# Crystals of space group P4/nmm: density of states near the Fermi level, minimum optical phonon frequency and maximum zone-centre phonon frequency without LO shift

Listed are 9 crystals of space group P4/nmm together with their density of states near the Fermi level, minimum optical phonon frequency and maximum zone-centre phonon frequency without LO shift. The values were calculated in VASP with PBE.

| crystal | DOS within 0.2 eV of the Fermi level (states/eV per atom) | min. optical phonon at Γ (cm⁻¹) | max. phonon at Γ, no LO shift (cm⁻¹) |
|---|---|---|---|
| PtSi | 0.1 | 92.2 | 375.78 |
| BeInP | 0.2 | 32.7 | 544.39 |
| NbSiAs | 0.2 | 100.5 | 405.44 |
| NbCrN | 0.4 | 135.8 | 561.02 |
| HfTiN2 | 0.4 | 114.8 | 603.32 |
| ZrPtP2 | 0.5 | -92.9 | 328.51 |
| SrCoAgAs2 | 0.5 | 63.9 | 249.56 |
| LaPdBiSb | 0.6 | 22.3 | 156.22 |
| CrBrCl | 1.4 | -152.8 | 190.10 |

For most pairs of crystals in the table, the one with the higher maximum zone-centre phonon frequency without LO shift has the lower density of states near the Fermi level. The tendency does not hold for HfTiN2 and PtSi. With a maximum zone-centre phonon frequency without LO shift of 603.32 cm⁻¹, HfTiN2 exceeds PtSi (375.78 cm⁻¹) in this respect, but its density of states near the Fermi level of 0.4 states/eV per atom is higher than that of PtSi, which is 0.1 states/eV per atom. The density of states near the Fermi level ranges from 0.1 states/eV per atom for PtSi to 1.4 states/eV per atom for CrBrCl. An imaginary phonon frequency is shown in the table as a negative value. Such a frequency indicates that the structure does not represent a stable form.